### Data on maximum zone-centre phonon frequency without LO shift and density for crystals of space group P3m1 that contain sulfur

Calculations with MACE-MPA-0+D3(BJ) in MACE supplied the maximum zone-centre phonon frequency without LO shift and density shown here for 16 crystals of space group P3m1 that contain sulfur. Mean atomic mass is not a calculated result but follows from the chemical formula.

| crystal | max. phonon at Γ, no LO shift (cm⁻¹) | density (g/cm³) | mean atomic mass (u) |
|---|---|---|---|
| Tl8TeSe4S3 | 229 | 7.3 | 135.9 |
| ZnHgSeS | 291 | 6.4 | 94.3 |
| Mo2SeS3 | 479 | 5.5 | 61.2 |
| Sn3Se4S2 | 305 | 5.5 | 81.8 |
| In4Te2SeS | 239 | 5.3 | 103.2 |
| Ga4TeSe2S | 295 | 4.9 | 74.6 |
| ZrHfVS6 | 345 | 4.7 | 57.0 |
| Zr2TiSe3S3 | 324 | 4.7 | 62.6 |
| Ga8Se5S3 | 329 | 4.6 | 65.6 |
| AlAgS2 | 410 | 4.6 | 49.7 |
| TiSn2SeS5 | 359 | 4.5 | 58.3 |
| TiSnSeS3 | 354 | 4.4 | 57.0 |
| Mg2Zn4Se5S | 327 | 4.4 | 61.4 |
| MgZn3S4 | 367 | 3.6 | 43.6 |
| K2NaNb3S9 | 468 | 3.2 | 44.6 |
| Mg3SeS2 | 371 | 2.5 | 36.0 |

Values of maximum zone-centre phonon frequency without LO shift range from 229 cm⁻¹ for Tl8TeSe4S3 up to 479 cm⁻¹ for Mo2SeS3. As a rule, though not always, the entries with a higher mean atomic mass show a lower maximum zone-centre phonon frequency without LO shift. For Mo2SeS3 (mean atomic mass 61.2 u, maximum zone-centre phonon frequency without LO shift 479 cm⁻¹) and MgZn3S4 (mean atomic mass 43.6 u, maximum zone-centre phonon frequency without LO shift 367 cm⁻¹), the tendency fails: the higher mean atomic mass belongs to Mo2SeS3, yet its maximum zone-centre phonon frequency without LO shift is higher. Also against the trend: K2NaNb3S9 has a higher mean atomic mass than Mg3SeS2 (44.6 u vs. 36.0 u) but a higher maximum zone-centre phonon frequency without LO shift (468 cm⁻¹ vs. 371 cm⁻¹). Splitting the table, the 3 crystals that contain tellurium average 254 cm⁻¹ in maximum zone-centre phonon frequency without LO shift, while the others average 364 cm⁻¹. Mo2SeS3 and Mg2Zn4Se5S have nearly the same mean atomic mass (61.2 u and 61.4 u) but clearly different maximum zone-centre phonon frequency without LO shift: 479 cm⁻¹ against 327 cm⁻¹.